The table below lists the bulk modulus and effective electron mass of 15 crystals that contain magnesium, all of which were calculated with r2SCAN in the unnamed plane-wave code.

```
crystal              bulk modulus (GPa)  electron mass (mₑ)
Mg4SiGeO8 (F-43m)                 183.4                0.38
MgCo2O4 (Pmmn)                    176.3                1.14
MgZnIn4O8 (F-43m)                 152.2                0.24
Mg2Bi3SbO12 (Cmm2)                151.7                0.21
MgIn4CdO8 (F-43m)                 147.1                0.24
Mg2ZnCdO4 (Pm)                    123.5                0.29
Mg2ZnCdO4 (P3m1)                  122.7                0.29
MgZn3C4N8 (R-3m)                  119.6                0.63
Mg2C (antifluorite)                98.3                0.27
MgIn4HgS8 (F-43m)                  72.5                0.12
MgZnSe2 (P3m1)                     56.1                0.16
Mg2GaAgSe4 (I-42m)                 52.9                0.17
Mg6Se5S (R3)                       51.0                0.23
MgCdHgSe3 (P3m1)                   50.2                0.08
MgZnCdTe3 (P3m1)                   41.5                0.14
```

The bulk modulus and the effective electron mass appear to be linked, since a higher bulk modulus generally comes with a larger effective electron mass in this set. An example that breaks the trend is MgZnIn4O8, whose bulk modulus of 152.2 GPa is higher than the 119.6 GPa of MgZn3C4N8, but whose effective electron mass of 0.24 mₑ is smaller than the 0.63 mₑ of MgZn3C4N8. Of all the crystals in the table, Mg4SiGeO8 has the highest bulk modulus at 183.4 GPa, while MgZnCdTe3 has the lowest bulk modulus at 41.5 GPa. Taking only the 7 crystals that contain oxygen, the mean bulk modulus is 151.0 GPa, while for the remaining crystals it is 67.8 GPa.